The table covers 8 crystals with the fcc structure. Each row gives volume per atom and density as calculated with PBE0, using VASP.

| crystal | volume per atom (Å³) | density (g/cm³) |
|---|---|---|
| Pb | 30.58 | 11.25 |
| Pd | 14.71 | 12.01 |
| Au | 17.73 | 18.45 |
| Sr | 57.45 | 2.53 |
| Ag | 18.03 | 9.94 |
| Hf | 22.28 | 13.30 |
| Sb | 26.11 | 7.74 |
| Pt | 14.97 | 21.64 |

Of all the crystals here, Sr comes out with the largest volume per atom (57.45 Å³), while Pd has the smallest (14.71 Å³). Crystals with a higher density mostly have a smaller volume per atom, though not without exception. Au and Pd go against this: Au has the higher density (18.45 g/cm³ against 12.01 g/cm³), yet its volume per atom is larger, 17.73 Å³ against 14.71 Å³. Although Au takes up more room per atom than Pd, it is the denser of the two. Its mean atomic mass is 197.0 u compared with 106.4 u, and that outweighs the larger volume.